## Computed band gap, density and formation energy for crystals of space group P-3m1

For 13 crystals of space group P-3m1, we calculated the band gap, density and formation energy with WC, using Quantum ESPRESSO, and the results are collected in the table below.

| crystal | band gap (eV) | density (g/cm³) | formation energy (eV/atom) |
|---|---|---|---|
| YAl2Si2 | 0.00 | 3.3 | −0.4102 |
| AlGaCu2O4 | 1.31 | 5.7 | −1.7234 |
| Mg2CdSb2 | 0.00 | 5.1 | −0.1979 |
| CaAl2Si2 | 0.00 | 2.4 | −0.3203 |
| In3Ni2 | 0.00 | 8.8 | −0.1958 |
| CaMg2Sb2 | 0.71 | 4.0 | −0.7450 |
| CaMg2Bi2 | 0.50 | 5.7 | −0.5851 |
| LaScF6 | 5.35 | 4.2 | −3.9548 |
| LuScF6 | 6.17 | 5.6 | −4.0363 |
| AlInCu2O4 | 0.68 | 5.9 | −1.5387 |
| AlCu2Ag | 0.00 | 7.9 | −0.0149 |
| NiCu2Ag | 0.00 | 9.7 | 0.1378 |
| InCu2Ag | 0.00 | 9.3 | 0.1936 |

Of all the entries, InCu2Ag reaches the highest formation energy, 0.1936 eV/atom, whereas LuScF6 shows the lowest, −4.0363 eV/atom. In general, the formation energy is lower where the band gap is larger, although the trend is not strict. Compare CaMg2Sb2 with AlInCu2O4. The band gap is larger for CaMg2Sb2 (0.71 eV against 0.68 eV), but the formation energy of CaMg2Sb2 is higher (−0.7450 eV/atom against −1.5387 eV/atom). The 3 crystals that contain silver have a mean formation energy of 0.1055 eV/atom, while the others average −1.3707 eV/atom. Measured band gaps are usually larger than those obtained with WC.